## Results for point defects in crystals that contain magnesium: density of states near the Fermi level and substitution energy

GPAW 26.7.0 calculations at the PBEsol level provide the density of states near the Fermi level and substitution energy listed here for 11 point defects in crystals that contain magnesium.

```
crystal    crystal structure                      defect  DOS within 0.4 eV of the Fermi level (states/eV per atom)  substitution energy (eV)
Ca2Mg3In                R-3m  Au-doped, cell of 24 atoms                                                      0.596                      -1.2
Li3Mg2                  P3m1  Cd-doped, cell of 40 atoms                                                      0.435                      -0.6
MgAl4                    P-1  Pb-doped, cell of 35 atoms                                                      0.405                       0.8
MgAl2Cu                 Cmcm  Fe-doped, cell of 32 atoms                                                      0.362                       0.4
MgAl3                   Cmmm  Zn-doped, cell of 32 atoms                                                      0.361                       0.1
Mg2Hg                   Pnma  Pb-doped, cell of 24 atoms                                                      0.346                       0.6
MgZrInC                P-6m2   B-doped, cell of 32 atoms                                                      0.329                       1.0
MgCr5Se8               F-43m  Cl-doped, cell of 28 atoms                                                      0.286                      -0.3
Mg2Cd3Ag3              P-6m2  In-doped, cell of 24 atoms                                                      0.276                       0.1
Mg4AlSb                 R-3m  Pb-doped, cell of 24 atoms                                                      0.256                       0.3
Mg2AsH                P4/mmm  Te-doped, cell of 32 atoms                                                      0.066                       0.0
```

The highest substitution energy in the table belongs to B-doped MgZrInC (1.0 eV), the lowest to Au-doped Ca2Mg3In (-1.2 eV). In these data, density of states near the Fermi level and substitution energy do not appear to be related in any clear way.